### Crystals that contain gallium: band gaps

For 11 crystals that contain gallium we have calculated the band gaps with r2SCAN, using GPAW, and the results are collected in the following table. Only the mean atomic mass stands apart from the calculated values, because it is determined by the formula.

| crystal | structure | band gap (eV) | mean atomic mass (u) |
|---|---|---|---|
| Al3Ga5C6 | Pm | 0.977 | 36 |
| BaGaSn4 | P3m1 | 0.000 | 114 |
| YGa7P8 | P3m1 | 1.223 | 52 |
| Al5Ga3Sb8 | Cm | 0.810 | 82 |
| YGaP2 | P3m1 | 1.044 | 55 |
| GaSnF5 | Immm | 3.378 | 40 |
| GaInAg2S4 | I-42m | 0.838 | 66 |
| GaAgTe2 | R-3m | 0.000 | 108 |
| MgGaAu2 | P6_3/mmc | 0.000 | 122 |
| AlGa3 | Cu3Au type | 0.000 | 59 |
| Ga2InAu2 | P6_3/mmc | 0.000 | 130 |

We can see a general tendency here: where the mean atomic mass is higher, the band gap is mostly smaller. YGa7P8 is one case that doesn't fit. Its mean atomic mass of 52 u is higher than the 36 u of Al3Ga5C6. Its band gap of 1.223 eV is larger than the 0.977 eV of Al3Ga5C6.